Values of outward shift of the neighbours and maximum shift of a host atom were computed with PBEsol in VASP for 8 point defects in crystals that contain tin. They are listed below.

| crystal | crystal structure | defect | mean outward shift of neighbours (Å) | max. shift of a host atom (Å) |
|---|---|---|---|---|
| SiGeSn2O8 | Immm | Si-on-Sn antisite, cell of 24 atoms | -0.2 | 0.2 |
| PtSn3SeS7 | R3m | S vacancy (site 3 of 3), cell of 23 atoms | 0.1 | 0.5 |
| CaHfAg2Sn4 | P4/mmm | Ca-on-Sn antisite, cell of 32 atoms | 0.0 | 0.2 |
| Si2Sn3 | Cm | Sn vacancy (site 1 of 6), cell of 29 atoms | -0.7 | 2.6 |
| Ti3Sn | P6_3/mmc | Sn-on-Ti antisite, cell of 24 atoms | 0.0 | 0.1 |
| Si3Ge2SnN8 | Pm | N vacancy (site 6 of 8), cell of 27 atoms | 0.1 | 0.6 |
| Ca3SnO | Pm-3m | Sn vacancy, cell of 34 atoms | 0.1 | 0.1 |
| Si3SnC4 | Cm | Si vacancy (site 3 of 3), cell of 31 atoms | 0.5 | 0.8 |

A clear trend of the maximum shift of a host atom with the outward shift of the neighbours is not found for these crystals. Separating the 4 crystals that contain silicon from the others gives mean maximum shifts of a host atom of 1.1 Å and 0.2 Å, respectively.